**Elastic constant C11, elastic constant C12, Young's modulus and transverse speed of sound of selected crystals that contain zirconium**

For 18 crystals that contain zirconium we give the elastic constant C11, elastic constant C12, Young's modulus and transverse speed of sound. All values were computed with PBE using the unnamed code.

| crystal | structure | C11 (GPa) | C12 (GPa) | Young's modulus (GPa) | transverse speed of sound (km/s) |
|---|---|---|---|---|---|
| ZrAs2S6 | P4_2/m | 22.53 | 1 | 17.32 | 1.567 |
| ZrMnF6 | Fm-3m | 149.01 | 30 | 65.72 | 2.850 |
| ZrGeTe | P4/nmm | 162.86 | 48 | 73.44 | 2.095 |
| ZrSiTe | P4/nmm | 170.24 | 32 | 77.36 | 2.370 |
| ZrZnF6 | Fm-3m | 161.59 | 37 | 77.68 | 2.960 |
| NaZrS2 | R3m | 117.52 | 37 | 78.45 | 2.899 |
| ZrSnTe | P4/nmm | 138.31 | 67 | 131.98 | 2.657 |
| PbZrO3 | cubic perovskite | 292.31 | 88 | 199.53 | 3.146 |
| KLaZr2O6 | Fm-3m | 317.17 | 78 | 216.68 | 4.027 |
| Mg2ZrSiO6 | R3 | 325.67 | 136 | 219.35 | 4.521 |
| Ba2ZrSnO6 | P4/mmm | 268.49 | 78 | 222.77 | 3.717 |
| Zr3N4 | Fd-3m | 288.34 | 162 | 223.72 | 3.861 |
| BaZrO3 | cubic perovskite | 291.02 | 79 | 228.75 | 3.887 |
| Zr2SiGeO8 | I-4 | 386.74 | 178 | 229.53 | 3.992 |
| ZrGeN2 | R-3m | 299.70 | 78 | 234.38 | 3.934 |
| ZrHfSiGeO8 | I-4 | 394.30 | 181 | 235.56 | 3.665 |
| ZrHfBe10 | P6/mmm | 256.78 | 83 | 271.02 | 4.931 |
| ZrMoN2 | R-3m | 414.37 | 207 | 308.43 | 3.811 |

Where the Young's modulus is higher, the elastic constant C12 is mostly higher too. The tendency does not hold for ZrGeN2 and Mg2ZrSiO6. Although ZrGeN2 has the higher Young's modulus of the two (234.38 GPa, 219.35 GPa), its elastic constant C12 of 78 GPa is lower than the 136 GPa of Mg2ZrSiO6. No monotonic trend in the Young's modulus appears down the group in ZrSiTe 77.36 GPa, ZrGeTe 73.44 GPa, ZrSnTe 131.98 GPa.